Each row gives lattice parameter b and volume per atom for one of 12 crystals of space group Pm that contain nitrogen. The numbers were calculated with PBE, using VASP.

| crystal | b (Å) | volume per atom (Å³) |
|---|---|---|
| LuSbPNF2 | 3.76 | 18.271 |
| In8Sb3N5 | 3.72 | 23.791 |
| Ga3BiN4 | 3.31 | 13.727 |
| Nb3Al3N8 | 3.30 | 13.698 |
| Zr2Hf4C3N3 | 3.27 | 12.297 |
| ZrSi2GeSn2N8 | 3.20 | 13.930 |
| SiGe3Sn2N8 | 3.19 | 13.610 |
| ZrSi3Ge2N8 | 3.07 | 12.398 |
| Ge2SiN4 | 3.05 | 11.973 |
| Ta3B3N8 | 3.00 | 11.340 |
| B3As3N8 | 2.81 | 10.032 |
| Al4B4P3N5 | 2.74 | 10.105 |

In8Sb3N5 has the largest volume per atom here (23.791 Å³). B3As3N8 has the smallest (10.032 Å³). Crystals with a larger volume per atom mostly have a larger lattice parameter b as well. Compare ZrSi2GeSn2N8 (volume per atom 13.930 Å³, lattice parameter b 3.20 Å) with Nb3Al3N8 (volume per atom 13.698 Å³, lattice parameter b 3.30 Å). Here the crystal with the larger volume per atom has the smaller lattice parameter b. Among the entries, 3 contain boron. Their volume per atom averages 10.492 Å³, while the other crystals average 14.855 Å³.